The table below lists formation energy, volume per atom and maximum atomic spin moment for 8 crystals of space group P4mm that contain rhodium, calculated with PBE in VASP.

| crystal | formation energy (eV/atom) | volume per atom (Å³) | max. spin moment of an atom (μB) |
|---|---|---|---|
| Ni2Cu19Pd6Rh | -0.062 | 12.78 | 0.6 |
| Ni7Cu19Rh2 | 0.029 | 11.84 | 0.7 |
| Al3CoPtRh | -0.856 | 13.34 | 0.7 |
| NiPd6Rh21 | 0.084 | 14.22 | 0.8 |
| Sr8Co3Rh2 | 0.310 | 30.90 | 1.4 |
| FePdRh2 | 0.008 | 13.95 | 2.9 |
| Ga2Fe3Co3Rh2 | -0.230 | 12.52 | 3.0 |
| Ca8Mn3Rh2 | 0.255 | 28.90 | 3.8 |

- A higher formation energy mostly goes together with a larger volume per atom in this table.
- An exception is found in Ni7Cu19Rh2 and Al3CoPtRh: the formation energy of Ni7Cu19Rh2 is higher (0.029 eV/atom against -0.856 eV/atom), but its volume per atom of 11.84 Å³ is smaller than the 13.34 Å³ of Al3CoPtRh.
- Of all entries, Sr8Co3Rh2 has the largest volume per atom (30.90 Å³) and Ni7Cu19Rh2 the smallest (11.84 Å³).
- For the 3 entries that contain nickel, the mean volume per atom comes to 12.95 Å³. The rest of the table averages 19.92 Å³.